**Bismuth-doped crystals that contain sulfur: change in volume per atom, distance to the site's neighbours and substitution energy**

Calculated change in volume per atom, distance to the site's neighbours and substitution energy for 16 bismuth-doped crystals that contain sulfur. Method PBE, program VASP.

```json
[
  {"crystal": "S", "crystal structure": "P3_221", "defect": "Bi-doped, cell of 27 atoms", "change in volume (%)": 1.94, "mean distance to neighbours (Å)": 2.57, "substitution energy (eV)": 0.444},
  {"crystal": "Ag3AsS4", "crystal structure": "P-43m", "defect": "Bi-doped, cell of 32 atoms", "change in volume (%)": 2.64, "mean distance to neighbours (Å)": 2.63, "substitution energy (eV)": 0.110},
  {"crystal": "ZnS", "crystal structure": "wurtzite", "defect": "Bi-doped, cell of 36 atoms", "change in volume (%)": 2.85, "mean distance to neighbours (Å)": 2.64, "substitution energy (eV)": 3.691},
  {"crystal": "Cu2ZnSnS4", "crystal structure": "I-42m", "defect": "Bi-doped, cell of 32 atoms", "change in volume (%)": 1.38, "mean distance to neighbours (Å)": 2.65, "substitution energy (eV)": 1.021},
  {"crystal": "Au2S", "crystal structure": "Pn-3m", "defect": "Bi-doped, cell of 24 atoms", "change in volume (%)": 5.94, "mean distance to neighbours (Å)": 2.67, "substitution energy (eV)": 2.582},
  {"crystal": "Lu2CdS4", "crystal structure": "spinel", "defect": "Bi-doped, cell of 28 atoms", "change in volume (%)": 2.10, "mean distance to neighbours (Å)": 2.70, "substitution energy (eV)": 1.952},
  {"crystal": "HfSn3S8", "crystal structure": "R-3m", "defect": "Bi-doped, cell of 24 atoms", "change in volume (%)": 2.20, "mean distance to neighbours (Å)": 2.75, "substitution energy (eV)": 0.947},
  {"crystal": "CdZnS2", "crystal structure": "P-4m2", "defect": "Bi-doped, −1.5% biaxial strain in the (001) plane, cell of 32 atoms", "change in volume (%)": 2.13, "mean distance to neighbours (Å)": 2.77, "substitution energy (eV)": 2.581},
  {"crystal": "TiSnS4", "crystal structure": "Imma", "defect": "Bi-doped, cell of 36 atoms", "change in volume (%)": 2.05, "mean distance to neighbours (Å)": 2.78, "substitution energy (eV)": 0.543},
  {"crystal": "CdSnS3", "crystal structure": "R-3", "defect": "Bi-doped, cell of 30 atoms", "change in volume (%)": 2.57, "mean distance to neighbours (Å)": 2.79, "substitution energy (eV)": 0.804},
  {"crystal": "Cd6SeS5", "crystal structure": "P3m1", "defect": "Bi-doped, cell of 36 atoms", "change in volume (%)": 2.34, "mean distance to neighbours (Å)": 2.82, "substitution energy (eV)": 2.016},
  {"crystal": "Mg2TeS", "crystal structure": "Cm", "defect": "Bi-doped, +2.4% biaxial strain in the (11-20) plane, cell of 32 atoms", "change in volume (%)": -1.01, "mean distance to neighbours (Å)": 2.85, "substitution energy (eV)": 2.382},
  {"crystal": "Cd4Hg2Se5S", "crystal structure": "P3m1", "defect": "Bi-doped, cell of 36 atoms", "change in volume (%)": 1.59, "mean distance to neighbours (Å)": 2.89, "substitution energy (eV)": 2.416},
  {"crystal": "SnPb2S3", "crystal structure": "P-3m1", "defect": "Bi-doped, cell of 24 atoms", "change in volume (%)": 0.13, "mean distance to neighbours (Å)": 2.91, "substitution energy (eV)": 0.938},
  {"crystal": "CdHgTeS", "crystal structure": "P2", "defect": "Bi-doped, cell of 24 atoms", "change in volume (%)": 0.17, "mean distance to neighbours (Å)": 2.97, "substitution energy (eV)": 1.090},
  {"crystal": "GeSn2Te2S", "crystal structure": "P3m1", "defect": "Bi-doped, cell of 24 atoms", "change in volume (%)": 2.40, "mean distance to neighbours (Å)": 3.06, "substitution energy (eV)": 0.308}
]
```

Range of substitution energy: from 0.110 eV for Bi-doped Ag3AsS4 to 3.691 eV for Bi-doped ZnS. No clear relation between substitution energy and change in volume per atom in this table.

Reference for the defect energies is the pure elements, with which atoms are exchanged. All defects are neutral.